Table of volume per atom and formation energy for crystals that contain ruthenium

The table below gives the volume per atom and formation energy of 14 crystals that contain ruthenium, as calculated with PET-OMat-S in UPET.

| crystal | structure | volume per atom (Å³) | formation energy (eV/atom) |
|---|---|---|---|
| Ru2WN3 | P-6m2 | 10.562 | 0.33 |
| RuGe | P6_3/mmc | 18.856 | 0.26 |
| CoNiRu2 | P3m1 | 12.530 | 0.12 |
| Al5Ag2IrRu | Pmm2 | 18.619 | 0.11 |
| CoRu2 | P-62m | 12.706 | 0.10 |
| PtRu5 | Pmmm | 14.089 | 0.06 |
| ZrRu2N3 | P-3m1 | 10.404 | -0.26 |
| TiNb3Ru4 | Cmmm | 15.681 | -0.33 |
| Ti2NiRuSi2 | R-3m | 15.536 | -0.37 |
| Mn3Ru3AsP2 | P-62m | 13.780 | -0.38 |
| Ti5Al10Ru | P4mm | 15.682 | -0.43 |
| Ti3Al3Ru2 | Pmm2 | 15.085 | -0.49 |
| Pd2PtRuSi4 | Pm | 14.794 | -0.60 |
| Al3RhRu2 | Cmmm | 13.528 | -0.81 |

No clear relation between the formation energy and the volume per atom can be discerned in this table.